# Crystals with the rock-salt structure: calculated maximum zone-centre phonon frequency without LO shift, lattice parameter a and density

The values in this table were calculated, not taken from elsewhere: maximum zone-centre phonon frequency without LO shift, lattice parameter a and density for 14 crystals with the rock-salt structure, from optB88-vdW runs in CP2K.

```
crystal  max. phonon at Γ, no LO shift (cm⁻¹)  a (Å)  density (g/cm³)
HfC                                    408.08  4.642            12.65
TaSi                                   346.37  5.160            10.11
PdTe                                   133.37  5.669             8.53
ScBi                                   176.58  6.048             7.63
GaN                                    217.69  4.295             7.02
LaAs                                   130.11  6.209             5.93
TiAs                                   254.41  5.211             5.76
ZrP                                    310.47  5.311             5.42
TiN                                    504.99  4.251             5.35
AlSb                                   125.09  5.832             4.98
AlAs                                   144.37  5.337             4.45
AlN                                    433.39  4.064             4.06
AlP                                    191.06  5.089             2.92
KH                                     492.62  5.610             1.51
```

There was a general tendency for a larger lattice parameter a to go with a lower maximum zone-centre phonon frequency without LO shift. This did not hold for KH compared with GaN. With a larger lattice parameter a of 5.610 Å against 4.295 Å, KH still had a higher maximum zone-centre phonon frequency without LO shift, 492.62 cm⁻¹ against 217.69 cm⁻¹.

ZrP and AlP broke the trend as well: ZrP had the larger lattice parameter a (5.311 Å against 5.089 Å), yet its maximum zone-centre phonon frequency without LO shift was higher than that of AlP (310.47 cm⁻¹ against 191.06 cm⁻¹). I split the table into the 3 crystals that contain nitrogen and the remainder. The mean maximum zone-centre phonon frequency without LO shift was 385.36 cm⁻¹ for the first group and 246.59 cm⁻¹ for the second.